**Table of volume per atom and basal-plane product of resistivity and mean free path for crystals of three elements**

This entry collects volume per atom and basal-plane product of resistivity and mean free path for 11 crystals of three elements. The values come from PBEsol calculations carried out in Quantum ESPRESSO 7.5.

```
crystal   structure  volume per atom (Å³)  basal-plane product of resistivity and mean free path (×10⁻¹⁶ Ω m²)
TiMoGe         P3m1                  16.1                                                                16.33
Ti2SiN          R3m                  12.0                                                                 9.73
InCu2N         R-3m                  13.2                                                                 6.91
TiTaC2         R-3m                  10.4                                                                 9.50
TiVC            R3m                  11.7                                                                 9.42
ZrTaC2         R-3m                  11.7                                                                10.76
TiRu2Ge      P4/mmm                  13.7                                                                17.95
Al3Ni2Ag     P4/mmm                  13.1                                                                 8.73
Pt2RhIr        P3m1                  14.4                                                                 4.41
TaWN           P3m1                  12.6                                                                 6.89
NiCuRu         P3m1                  11.9                                                                 5.38
```

The basal-plane product of resistivity and mean free path is largest for TiRu2Ge, at 17.95 ×10⁻¹⁶ Ω m², and smallest for Pt2RhIr, at 4.41 ×10⁻¹⁶ Ω m². The volume per atom shows no obvious dependence on the basal-plane product of resistivity and mean free path across the table. The 5 crystals that contain titanium have a mean basal-plane product of resistivity and mean free path of 12.59 ×10⁻¹⁶ Ω m². For the remainder the mean is 7.18 ×10⁻¹⁶ Ω m².